Using r2SCAN in the unnamed code, we obtained the density and mean nearest-neighbour distance of 15 crystals that contain molybdenum. The table shows them. The mean atomic mass comes from the chemical formula, not from the calculations.

| crystal | density (g/cm³) | mean atomic mass (u) | mean nearest-neighbour distance (Å) |
|---|---|---|---|
| Ti3Al2Mo (P-3m1) | 5.097 | 48.92 | 2.69 |
| Ti3Cu2Mo (P-3m1) | 6.902 | 61.11 | 2.66 |
| Ti3MoGe2 (P-3m1) | 6.939 | 64.14 | 2.62 |
| VMoN2 (P-6m2) | 7.804 | 43.73 | 2.10 |
| TiMo3CN3 (P3m1) | 8.094 | 48.72 | 2.15 |
| Nb5MoN6 (P-31m) | 8.353 | 53.71 | 2.22 |
| ZrMo3CN3 (P3m1) | 8.448 | 54.14 | 2.18 |
| NbMoN2 (P-31m) | 8.666 | 54.22 | 2.20 |
| NbMo2N3 (P6_322) | 8.828 | 54.47 | 2.19 |
| MoN (NiAs type) | 9.169 | 54.98 | 2.17 |
| FeMo (CsCl type) | 9.172 | 75.90 | 2.61 |
| TaWMo2Si4Ge4 (Imm2) | 9.173 | 79.96 | 2.65 |
| WMo7N8 (C2/m) | 10.044 | 60.47 | 2.15 |
| WMo3 (Fm-3m) | 12.463 | 117.92 | 2.73 |
| WMo (P4/mmm) | 14.732 | 139.90 | 2.73 |

Mean atomic mass and mean nearest-neighbour distance mostly rise together. A higher mean atomic mass usually comes with a larger mean nearest-neighbour distance. WMo7N8 and Ti3Al2Mo go against this trend. The mean atomic mass of WMo7N8 is higher (60.47 u against 48.92 u). Yet its mean nearest-neighbour distance is smaller: 2.15 Å against 2.69 Å.